What follows are calculated gap between filled and empty levels, change in volume per atom and distance to the site's neighbours for 8 iron-doped crystals. I did the calculations in the unnamed code at the PBEsol level.

| crystal | crystal structure | defect | gap between filled and empty levels (eV) | change in volume (%) | mean distance to neighbours (Å) |
|---|---|---|---|---|---|
| GeO2 | P3_121 | Fe-doped, cell of 27 atoms | 0.755 | 1.703 | 1.7649 |
| HfO2 | P4_2/nmc | Fe-doped, cell of 48 atoms | 0.896 | 0.685 | 1.8034 |
| Ga3AlN4 | Cm | Fe-doped, cell of 32 atoms | 0.609 | 0.104 | 1.9517 |
| GaN | wurtzite | Fe-doped, cell of 48 atoms | 1.077 | 0.069 | 1.9555 |
| Si | Cmcm | Fe-doped, cell of 36 atoms | 0.124 | -0.786 | 2.2422 |
| RhP2 | P2_1/c | Fe-doped, cell of 36 atoms | 0.000 | -1.216 | 2.2425 |
| BaZrO3 | cubic perovskite | Fe-doped, cell of 40 atoms | 0.000 | -2.220 | 1.9990 |
| Ta2O5 | Cmmm | Fe-doped, cell of 28 atoms | 0.199 | -3.072 | 1.8625 |

As far as I can see, distance to the site's neighbours tends to drop as gap between filled and empty levels rises in this set. An exception I noticed is Fe-doped GaN: its gap between filled and empty levels of 1.077 eV is above the 0.755 eV of Fe-doped GeO2, but its distance to the site's neighbours, 1.9555 Å, is larger than the 1.7649 Å I get for Fe-doped GeO2. The spread in distance to the site's neighbours is set by Fe-doped RhP2, at 2.2425 Å, and Fe-doped GeO2, at 1.7649 Å.